Crystals that contain oxygen: minimum direct gap, density and volume per atom

For 11 crystals that contain oxygen, the minimum direct gap, density and volume per atom were calculated with vdW-DF-cx using SIESTA 5.4.2. The results are collected in the following table.

| crystal | structure | minimum direct gap (eV) | density (g/cm³) | volume per atom (Å³) |
|---|---|---|---|---|
| ZrTiPb2O6 | Pmm2 | 2.44 | 7.923 | 13.61 |
| ZnIn2O4 | spinel | 1.22 | 6.531 | 13.04 |
| GaCuO2 | P6_3/mmc | 1.54 | 6.155 | 11.15 |
| GeSnO2 | P4/nmm | 1.87 | 5.776 | 16.05 |
| BaSrTi2O6 | Pm | 2.24 | 5.598 | 12.36 |
| GaBO3 | R-3c | 3.93 | 4.875 | 8.76 |
| Mg3ZnO4 | P4/mmm | 3.42 | 4.326 | 9.71 |
| GeO2 | P4_32_12 | 2.90 | 4.144 | 13.98 |
| LiVO3 | R-3 | 2.61 | 3.600 | 9.77 |
| Si2GeO6 | C222 | 4.35 | 2.821 | 14.70 |
| KCaCO3F | P-6m2 | 4.64 | 2.633 | 14.25 |

As a rule, though not without exceptions, a higher density is accompanied by a smaller minimum direct gap. Against this tendency, GaBO3 has a higher density than LiVO3 (4.875 g/cm³ and 3.600 g/cm³) but a larger minimum direct gap (3.93 eV and 2.61 eV). The crystals KCaCO3F and ZnIn2O4 mark the two ends of the range in minimum direct gap, with 4.64 eV and 1.22 eV, respectively.